## Change in volume per atom and distance to the site's neighbours for a set of point defects in crystals that contain silicon

UPET calculations at the PET-OMAD-S level gave the change in volume per atom and distance to the site's neighbours of 14 point defects in crystals that contain silicon shown in the table.

```
crystal      crystal structure                                                               defect  change in volume (%)  mean distance to neighbours (Å)
LiRh2Si2                P4/mbm                                           Sb-doped, cell of 30 atoms                   3.0                            2.703
Ti3NbSi2Ge2               Pmmm                                                             12.5% Sb                   2.5                            2.944
SiGe3                   P6_3mc                                           Sb-doped, cell of 32 atoms                   2.2                            2.626
Si5Ge7                      C2                                           Bi-doped, cell of 36 atoms                   2.1                            2.698
ZrSiS                   P4/nmm  Sn-doped, −2.4% biaxial strain in the (001) plane, cell of 24 atoms                   1.4                            2.802
Si                     diamond                                                             3.12% Al                   1.0                            2.420
HfTiMo2Si4                Pmm2                                                             12.5% Ge                   0.9                            2.860
Zr2Si                   I4/mcm                                           Ga-doped, cell of 24 atoms                   0.6                            2.792
CoNiSi4                   R-3m                                           Zn-doped, cell of 24 atoms                   0.5                            2.384
Zr3Cu4Si2                P-62m                                                               25% As                   0.5                            2.499
Si3Ge4Sn                   R3m                                                             6.25% As                   0.4                            2.545
Si7Sn                    P-43m                                            P-doped, cell of 32 atoms                  -0.5                            2.351
V5SiB2                  I4/mcm                                                              12.5% C                  -0.7                            1.887
Si2Ge3                      Cm                                                                25% B                  -8.6                            2.103
```

For most crystals in the table, a larger distance to the site's neighbours corresponds to a larger change in volume per atom. The trend is broken by HfTiMo2Si4 with 12.5% Ge and Sb-doped SiGe3. With 2.860 Å, HfTiMo2Si4 with 12.5% Ge has a larger distance to the site's neighbours than Sb-doped SiGe3 with 2.626 Å, but the change in volume per atom of HfTiMo2Si4 with 12.5% Ge (0.9 %) is smaller than that of Sb-doped SiGe3 (2.2 %). With 3.0 %, Sb-doped LiRh2Si2 has the largest change in volume per atom in the table, while Si2Ge3 with 25% B has the smallest, -8.6 %.